Band gap on the k-point mesh and maximum atomic spin moment of crystals of space group Pnma that contain phosphorus

VASP calculations at the PBE+U level were carried out for 10 crystals of space group Pnma that contain phosphorus, and the resulting band gap on the k-point mesh and maximum atomic spin moment are tabulated below. A gap below 0.1 eV counts as zero.

```
crystal  gap on the k-point mesh (eV)  max. spin moment of an atom (μB)
Gd3InP3                           0.0                              6.98
LiEuP                             0.3                              6.73
EuCuP2                            0.0                              6.68
LiMnPO4                           4.0                              4.65
MnPO4                             0.8                              3.90
FeCuPO4                           1.8                              3.75
LiCoPO4                           3.0                              2.75
NiAgPO4                           1.8                              1.83
LiNiPO4                           4.5                              1.81
NaNiPO4                           4.2                              1.79
```

Where the maximum atomic spin moment is larger, the band gap on the k-point mesh is, as a rule, smaller. An exception is formed by LiMnPO4 and NiAgPO4: the maximum atomic spin moment of LiMnPO4 (4.65 μB) is larger than that of NiAgPO4 (1.83 μB), yet its band gap on the k-point mesh (4.0 eV) is larger than that of NiAgPO4 (1.8 eV). A close match in the maximum atomic spin moment is found between NiAgPO4 and LiNiPO4 (1.83 μB and 1.81 μB). Their band gaps on the k-point mesh, 1.8 eV and 4.5 eV, are clearly apart.